Computed elastic constant C33 and bulk modulus across crystals of space group P-6m2

Here we compare elastic constant C33 and bulk modulus for 12 crystals of space group P-6m2. The values come from calculations with PET-OMat-S, run in UPET.

```
crystal    C33 (GPa)  bulk modulus (GPa)
KHfAsCl2        58.9                  37
ScTaInC        215.5                 116
TiAgPt2        217.2                 139
ZrHfInC        226.6                 117
FeCo2Ni        239.1                 150
Ni7Si4         284.9                 191
CdNi4Ge        288.1                 153
V3Pt2Re3       419.7                 246
Zr2Hf2CN3      473.2                 211
Cr2W3N5        570.0                 232
TaVC2          583.1                 232
TiW2CN2        762.1                 332
```

TiW2CN2 has the highest bulk modulus in the table, at 332 GPa. KHfAsCl2 has the lowest bulk modulus, at 37 GPa. Crystals with a higher elastic constant C33 mostly have a higher bulk modulus as well. The trend is not strict.

One exception is Cr2W3N5 compared with V3Pt2Re3. The elastic constant C33 of Cr2W3N5 is higher (570.0 GPa against 419.7 GPa). Its bulk modulus, 232 GPa, is still lower than the 246 GPa of V3Pt2Re3. A mean bulk modulus of 258 GPa holds for the 3 crystals that contain nitrogen. The remaining crystals average 153 GPa.